The values in this table are entropy at 298 K, c-axis thermal expansion coefficient at 300 K, elastic constant C33 and Debye temperature for 11 crystals of space group P3m1 that contain antimony, calculated in VASP at the PBEsol level.

| crystal | entropy at 298 K (J/(K·mol of atoms)) | c-axis thermal expansion coefficient at 300 K (×10⁻⁶/K) | C33 (GPa) | elastic Debye temperature (K) |
|---|---|---|---|---|
| AlGa2SbP2 | 29.2 | 4.6 | 142.51 | 352.30 |
| Al4SbAs3 | 29.6 | 3.0 | 136.53 | 342.15 |
| Al3Sb2P | 29.8 | 2.6 | 121.14 | 326.25 |
| Al2GaSb2P | 31.5 | 3.8 | 120.17 | 312.95 |
| Ga2SbP | 33.0 | 6.2 | 144.73 | 308.54 |
| Ga4SbAs3 | 34.9 | 6.1 | 141.23 | 300.94 |
| Al4Sb3As | 32.4 | 3.0 | 117.51 | 293.37 |
| Ga2BSb3 | 33.4 | 6.3 | 139.40 | 290.08 |
| In4SbAs3 | 41.0 | 4.7 | 100.00 | 216.64 |
| GaInSb2 | 42.1 | 5.7 | 97.28 | 214.36 |
| In2SbAs | 42.3 | 4.5 | 94.25 | 206.50 |

The entropy at 298 K and the Debye temperature broadly run in opposite directions here. A higher entropy at 298 K usually means a lower Debye temperature, though not in every case. Ga2SbP and Al4Sb3As are a case where the trend breaks. Although Ga2SbP has the higher entropy at 298 K, at 33.0 J/(K·mol of atoms) versus 32.4 J/(K·mol of atoms), its Debye temperature is higher, at 308.54 K versus 293.37 K. Going down the group in the series Al4SbAs3 342.15 K, Ga4SbAs3 300.94 K, In4SbAs3 216.64 K, the Debye temperature falls at every step. AlGa2SbP2 has the highest Debye temperature, at 352.30 K, while In2SbAs has the lowest, at 206.50 K.